The table below lists the work function and surface energy of 14 films that contain palladium, all calculated with PBE in CP2K.

| crystal | crystal structure | film | work function (eV) | surface energy (J/m²) |
|---|---|---|---|---|
| PdTe2(001) | Pa-3 | 10.0 Å | 4.59 | 0.3 |
| CoPdSi2(100) | P2_1 | 13.8 Å | 4.65 | 0.8 |
| LiMgHgPd(110) | F-43m | 6.9 Å | 3.98 | 0.9 |
| NaScPd2(110) | P4/mmm | 6.8 Å | 3.39 | 0.9 |
| NiPdGe2(010) | P2_1/m | 3.6 Å | 4.65 | 1.0 |
| PdSn(100) | Pnma | 9.3 Å | 4.30 | 1.1 |
| PdRuSi4(11-20) | R-3m | 6.0 Å | 4.71 | 1.2 |
| CoPdAs(001) | Pnma | 10.4 Å | 4.49 | 1.3 |
| Pd2Pt4Ge3(010) | Amm2 | 5.8 Å | 4.74 | 1.3 |
| Cu2Pd5(100) | C2/m | 10.9 Å | 4.91 | 1.5 |
| NiPdGe(010) | Amm2 | 11.1 Å | 4.39 | 1.5 |
| TiPdGe(10-10) | P-62m | 15.4 Å | 4.21 | 1.7 |
| Co3PdGe4(100) | C2/m | 11.6 Å | 4.45 | 1.7 |
| NiPdSi(10-10) | P-62m | 10.6 Å | 4.57 | 1.8 |

For these crystals, knowing the work function doesn't tell you much about the surface energy. The work function ranges from 3.39 eV for NaScPd2(110) up to 4.91 eV for Cu2Pd5(100). Although PdTe2(001) and NiPdGe2(010) nearly match in work function (4.59 eV, 4.65 eV), their surface energy values of 0.3 J/m² and 1.0 J/m² are clearly apart.